### Data for point defects in crystals that contain platinum: maximum atomic spin moment and defect formation energy

Values of maximum atomic spin moment and defect formation energy are given for 10 point defects in crystals that contain platinum. They were obtained from PBEsol calculations run in the unnamed code.

| crystal | crystal structure | defect | max. spin moment of an atom (μB) | defect formation energy (eV) |
|---|---|---|---|---|
| CoPt3Si2Ge2 | Pm | Co-on-Si antisite (6-fold site), cell of 32 atoms | 1.9 | 2.6 |
| Co2NiPt | Pmmm | Ni-on-Co antisite, cell of 32 atoms | 1.8 | 0.0 |
| FeCo2Pt | Pmmm | Fe-on-Pt antisite, cell of 32 atoms | 2.7 | 0.4 |
| MnGaPt | P6_3/mmc | Ga vacancy, cell of 35 atoms | 3.4 | 1.9 |
| MnPt5P | P4/mmm | Mn vacancy, cell of 27 atoms | 3.9 | 2.3 |
| FeNi6Pt | Fm-3m | Ni-on-Pt antisite, cell of 32 atoms | 3.0 | 0.3 |
| TiPtGe | half-Heusler | Ti-on-Pt antisite, cell of 48 atoms | 1.0 | 4.5 |
| Ti2VPt | Heusler | V vacancy, cell of 31 atoms | 0.8 | 0.6 |
| Fe2Ni3Pt3 | Pmm2 | Fe vacancy (site 2 of 2), cell of 31 atoms | 3.0 | 1.5 |
| Mn2Ni5Pt | P4/mmm | Pt vacancy, cell of 31 atoms | 3.2 | 2.6 |

Extremes of defect formation energy: maximum 4.5 eV (the Ti-on-Pt antisite in TiPtGe), minimum 0.0 eV (the Ni-on-Co antisite in Co2NiPt). No trend linking defect formation energy to maximum atomic spin moment is evident in the data. Within the table, the 3 crystals that contain iron show a mean defect formation energy of 0.7 eV, compared with 2.1 eV for those that do not.